Crystals that contain cobalt: Young's modulus, maximum zone-centre phonon frequency without LO shift and bulk modulus

Below are Young's modulus, maximum zone-centre phonon frequency without LO shift and bulk modulus of 7 crystals that contain cobalt. None of the values is measured. They were computed in MACE with MACE-MPA-0. The formula determines the mean atomic mass. No calculation was involved.

| crystal | Young's modulus (GPa) | max. phonon at Γ, no LO shift (cm⁻¹) | mean atomic mass (u) | bulk modulus (GPa) |
|---|---|---|---|---|
| Hf3CoRu2As3 (Amm2) | 209.58 | 249.0 | 113.5 | 206.4 |
| TiAl4Co2Mo (Pmm2) | 141.11 | 360.5 | 46.2 | 148.7 |
| Al4CoIr (Cmmm) | 185.58 | 383.9 | 59.8 | 142.7 |
| ScCo6AsP3 (P-6m2) | 240.77 | 394.3 | 51.5 | 197.1 |
| Co2PdPtSi4 (Pm) | 206.87 | 402.9 | 66.5 | 181.8 |
| MnCoSeC (Pmn2_1) | 96.78 | 457.5 | 51.2 | 90.9 |
| ZnCoPt2O4 (P2/m) | 151.38 | 509.1 | 72.3 | 142.3 |

Sorting by bulk modulus roughly sorts by Young's modulus too. The crystals with a higher bulk modulus mostly show a higher Young's modulus. Compare Hf3CoRu2As3 with ScCo6AsP3. The bulk modulus of Hf3CoRu2As3 is higher, at 206.4 GPa against 197.1 GPa. The Young's modulus of Hf3CoRu2As3 is lower, at 209.58 GPa against 240.77 GPa. This breaks the trend. At the top of the bulk modulus range is Hf3CoRu2As3, with 206.4 GPa. At the bottom is MnCoSeC, with 90.9 GPa.

The results do not establish that every crystal can be made. Some exist only on paper.